Table of bulk modulus and volume per atom for 6 crystals of three elements. The calculations were done in LAMMPS with MEAM.

```
crystal	structure	bulk modulus (GPa)	volume per atom (Å³)
MnFe4Co3	Cmm2	191.38	11.522
Fe3Co3Ni4	P4mm	189.85	11.317
Mn2Fe3Co3	Pmmm	186.07	11.479
Mn2FeNi9	Cmmm	179.62	11.278
MnFe2Ni5	C222	174.44	11.413
MnFeNi2	Pmmm	173.47	11.600
```

Bulk modulus and volume per atom look unrelated in this set, at least as far as we can tell from the table. MnFeNi2 comes out with the largest volume per atom, 11.600 Å³. The smallest volume per atom belongs to Mn2FeNi9, at 11.278 Å³.